The formation energy, maximum atomic spin moment, minimum optical phonon frequency and maximum zone-centre phonon frequency without LO shift of 6 crystals that contain silver are listed below. They were computed with VASP 6.6.1, using PBEsol.

\begin{tabular}{lrrrrr}
\hline
crystal & structure & formation energy (eV/atom) & max. spin moment of an atom (μB) & min. optical phonon at Γ (cm⁻¹) & max. phonon at Γ, no LO shift (cm⁻¹) \\
\hline
MnAg3 & Cu3Au type & 0.236 & 4.034 & 107.24 & 185.0 \\
CrAgS2 & R3m & -0.474 & 2.831 & 43.28 & 378.7 \\
Co2CuAg & P-6m2 & 0.349 & 1.646 & 69.50 & 265.3 \\
Cu2AgRu & I-4m2 & 0.461 & 0.663 & 139.88 & 240.5 \\
NiAg & P4/mmm & 0.277 & 0.281 & 172.37 & 242.3 \\
AgRu & WC type & 0.586 & 0.159 & 90.28 & 216.4 \\
\hline
\end{tabular}

The maximum atomic spin moment and the formation energy tend to move in opposite directions. Where the maximum atomic spin moment is larger, the formation energy is mostly lower. The tendency fails for MnAg3 and CrAgS2. Of the two, MnAg3 has the larger maximum atomic spin moment, with 4.034 μB against 2.831 μB. But the formation energy of MnAg3 is higher: 0.236 eV/atom against -0.474 eV/atom. At the top of the range in maximum atomic spin moment stands MnAg3, with 4.034 μB. At the bottom stands AgRu, with 0.159 μB.